### Crystals that contain lead: mean nearest-neighbour distance and density

For this exercise I calculated the mean nearest-neighbour distance and density of 16 crystals that contain lead with PBE, running the unnamed code, and collected the results in the table below. Only the mean atomic mass is not a calculated result here. The formula determines it.

| crystal | structure | mean nearest-neighbour distance (Å) | mean atomic mass (u) | density (g/cm³) |
|---|---|---|---|---|
| Pd3Pb2As | R-3m | 2.737 | 134.76 | 11.22 |
| Ni6Pb2B | P-62m | 2.281 | 86.37 | 10.49 |
| SrTa2PbO6 | Fm-3m | 2.205 | 75.27 | 9.25 |
| TiRuPb2O6 | Pmm2 | 2.067 | 65.93 | 8.64 |
| Ni3Pb2S2 | R-3m | 2.369 | 93.51 | 8.43 |
| ZrSnPb2O6 | Fm-3m | 2.242 | 72.03 | 8.35 |
| ZrNbPb2O6 | P4/mmm | 2.222 | 69.45 | 8.14 |
| La3Pb | Cu3Au type | 3.599 | 155.98 | 7.85 |
| ZrTi2Pb3O9 | P4mm | 2.034 | 63.50 | 7.30 |
| SrNb2PbO6 | I-42m | 2.180 | 57.66 | 7.11 |
| VSnPbC | Pmm2 | 2.253 | 97.22 | 7.04 |
| SnPbSe2 | P4/mmm | 3.072 | 120.96 | 6.93 |
| SrCaTi4Pb2O12 | I4/mmm | 2.122 | 46.28 | 6.29 |
| Sc2ZnPbO6 | P-6m2 | 2.068 | 45.85 | 5.87 |
| Ge11Pb | P3m1 | 2.524 | 83.84 | 5.50 |
| Cd2PbSe2S | I-4m2 | 2.690 | 103.67 | 5.43 |

The mean nearest-neighbour distance ranges from 2.034 Å for ZrTi2Pb3O9 up to 3.599 Å for La3Pb. Crystals with a larger mean nearest-neighbour distance mostly have a higher mean atomic mass as well. There are exceptions, such as Ge11Pb and VSnPbC: Ge11Pb has the larger mean nearest-neighbour distance (2.524 Å against 2.253 Å), yet its mean atomic mass is lower (83.84 u against 97.22 u).